Maximum atomic spin moment and formation energy of crystals that contain aluminium

We calculate the maximum atomic spin moment and formation energy of 16 crystals that contain aluminium with PBE+U in VASP, and the following table reports the results. The calculations do not produce the mean atomic mass. We obtain it from the formula.

```
crystal      structure  max. spin moment of an atom (μB)  formation energy (eV/atom)  mean atomic mass (u)
BaAlNiF7          C2/c                              1.84                       -3.49                  35.6
Sr2VAl3O8         P2_1                              1.86                       -3.24                  31.1
VAl3Ag4O8         R-3m                              1.88                       -2.04                  43.2
AlTlCoF6          P321                              2.82                       -2.82                  44.9
Li3CrAl2O6      P2_1/c                              2.93                       -2.71                  18.6
LiMnAlO4          Pnma                              3.11                       -2.55                  21.8
Al2CoF9           Cmcm                              3.27                       -3.31                  23.7
SrMn4AlO7       Cmc2_1                              4.57                       -2.31                  34.3
EuAlRe2C          Cmcm                              6.64                       -0.05                 112.7
EuAl8Cu4        I4/mmm                              6.68                       -0.27                  47.8
EuZn3Al7          R-3c                              6.71                       -0.10                  48.8
EuAl2Ga2O7        C2/c                              6.73                       -2.95                  38.1
Eu3AlO4F        I4/mcm                              6.74                       -3.38                  62.9
GdAl2Ga2Ni        Cmcm                              6.92                       -0.56                  68.2
Gd2Al2Re3B4       C2/c                              6.92                       -0.07                  88.2
GdAlPd2           Pnma                              6.93                       -0.89                  99.3
```

As a rule, though not without exception, the crystals with the higher mean atomic mass also show the larger maximum atomic spin moment. One exception concerns BaAlNiF7 and Li3CrAl2O6: BaAlNiF7 has the higher mean atomic mass, 35.6 u compared with 18.6 u, but its maximum atomic spin moment, 1.84 μB, is smaller than the 2.93 μB of Li3CrAl2O6. If we separate the 5 crystals that contain europium from the rest, their mean maximum atomic spin moment is 6.70 μB, against 3.91 μB for the remainder. Among these crystals, GdAlPd2 has the largest maximum atomic spin moment, 6.93 μB, and BaAlNiF7 the smallest, 1.84 μB.